The table below lists the formation energy, density of states near the Fermi level and mean nearest-neighbour distance of 10 crystals that contain tin, calculated with rev-vdW-DF2 in VASP 6.6.1. The formula alone determines the mean atomic mass, so that column is not a result of the calculations.

| crystal | structure | formation energy (eV/atom) | DOS within 0.2 eV of the Fermi level (states/eV per atom) | mean nearest-neighbour distance (Å) | mean atomic mass (u) |
|---|---|---|---|---|---|
| ZnCu2SnO4 | P4mm | −0.92 | 0.3 | 2.00 | 47 |
| ZnSnO2 | P-6m2 | −1.21 | 0.2 | 2.05 | 54 |
| MoSnS4 | C2/m | −0.55 | 0.4 | 2.45 | 57 |
| Sn2Sb2O5 | P-3m1 | −1.04 | 0.1 | 2.37 | 62 |
| ZrSnSe2S2 | Cm | −0.92 | 0.2 | 2.61 | 72 |
| HgSnS2 | P4mm | −0.18 | 0.2 | 2.64 | 96 |
| Sn6O | P-31m | −0.19 | 0.5 | 2.49 | 104 |
| VSnBiTe4 | R3m | −0.19 | 0.5 | 2.95 | 127 |
| ReSnTe4 | P2/m | 0.03 | 0.5 | 2.74 | 136 |
| GeSn2Pb3 | P3m1 | 0.23 | 0.2 | 2.83 | 155 |

In most cases a crystal with a larger mean nearest-neighbour distance than another also has a higher mean atomic mass. One pair that goes against it is MoSnS4 (mean nearest-neighbour distance 2.45 Å, mean atomic mass 57 u) and Sn2Sb2O5 (mean nearest-neighbour distance 2.37 Å, mean atomic mass 62 u). MoSnS4 has the larger mean nearest-neighbour distance, yet its mean atomic mass is lower. The mean nearest-neighbour distance ranges from 2.00 Å for ZnCu2SnO4 up to 2.95 Å for VSnBiTe4.